Computed net spin moment per atom and density for crystals of three elements

The table below lists the net spin moment per atom and density of 9 crystals of three elements, as calculated with r2SCAN in VASP 6.6.1. It should be stated that the mean atomic mass follows from the formula alone and is not a calculated quantity.

| crystal | mean atomic mass (u) | net moment per atom (μB) | density (g/cm³) |
|---|---|---|---|
| SrMnSn (P4/nmm) | 87.09 | 0.00 | 5.1 |
| Fe3Pd3Pt2 (P-4m2) | 109.62 | 1.41 | 12.8 |
| MgFeO2 (C2/m) | 28.04 | 0.00 | 4.9 |
| HfVO4 (I4_1md) | 48.90 | 0.17 | 7.3 |
| MnPdSb (half-Heusler) | 94.37 | 1.41 | 7.9 |
| CuSnO3 (R32) | 46.05 | 0.20 | 6.8 |
| NbVO4 (P-42_1m) | 34.64 | 0.33 | 5.2 |
| Mn2AlB2 (Cmmm) | 31.70 | 0.19 | 5.9 |
| Co2Ni2Pd (R-3m) | 68.33 | 1.12 | 9.7 |

Averaged over the 3 crystals that contain palladium, the net spin moment per atom is 1.31 μB. For the remaining crystals the mean is 0.15 μB. A higher density is, for the most part, accompanied by a larger net spin moment per atom. HfVO4 and NbVO4 form an exception: the higher density belongs to HfVO4 (7.3 g/cm³, compared with 5.2 g/cm³), whereas its net spin moment per atom (0.17 μB) is smaller than that of NbVO4 (0.33 μB).